## Table of degrees of spin polarisation near the Fermi level for crystals of two elements

The table lists the degrees of spin polarisation near the Fermi level of 13 crystals of two elements, calculated with LDA in CP2K 2026.2. All calculations start from structures previously relaxed with PBE. Unlike the other columns, the mean atomic mass does not come from the calculations but from the formula.

```
crystal   structure  degree of spin polarisation (%)  mean atomic mass (u)
FePb          P2_13                               59                   132
CrPb      NiAs type                               10                   130
FeSb2          Pnnm                               74                   100
CoAg        WC type                               77                    83
FeGe          P2_13                               65                    64
ZrNi5         F-43m                               26                    64
MnZn3    Cu3Au type                               35                    63
Fe5Cu3       I4/mmm                               58                    59
Fe2Co          Fmmm                               50                    57
Fe5Ni2         C2/m                               63                    57
Fe4N          P-43m                               51                    47
MnP            Pnma                               51                    43
CrS2          I-42d                               99                    39
```

There is no clear relation between mean atomic mass and degree of spin polarisation near the Fermi level in this table. In the table, CrPb has the lowest degree of spin polarisation near the Fermi level, 10 %, and CrS2 the highest, 99 %. For FePb and CrPb the mean atomic mass nearly matches (132 u, 130 u), while the degree of spin polarisation near the Fermi level clearly does not (59 %, 10 %).